### Table of minimum direct gaps, crystals that contain titanium

Calculated values (HSEsol, the unnamed code) of the minimum direct gaps are tabulated for 8 crystals that contain titanium. Geometries: relaxed earlier with PBEsol. The mean atomic mass is not a calculated result. It follows from the formula.

```
crystal	mean atomic mass (u)	minimum direct gap (eV)
BaTiO3 (P4mm)	46.6	3.646
HfTiO4 (P2_1/c)	48.4	3.714
SrTiO3 (P4mm)	36.7	3.727
TiO2 (P2_1/c)	26.6	3.821
ZrTi2Pb3O9 (Cm)	63.5	3.841
Sr2TiSnO6 (Pmm2)	43.8	4.383
CaTiO3 (P4mm)	27.2	4.425
HfTiO4 (P2_1/m)	48.4	4.455
```

The mean atomic mass does not follow the minimum direct gap in any clear way here. Minimum direct gap: maximum for HfTiO4 (P2_1/m) (4.455 eV), minimum for BaTiO3 (3.646 eV).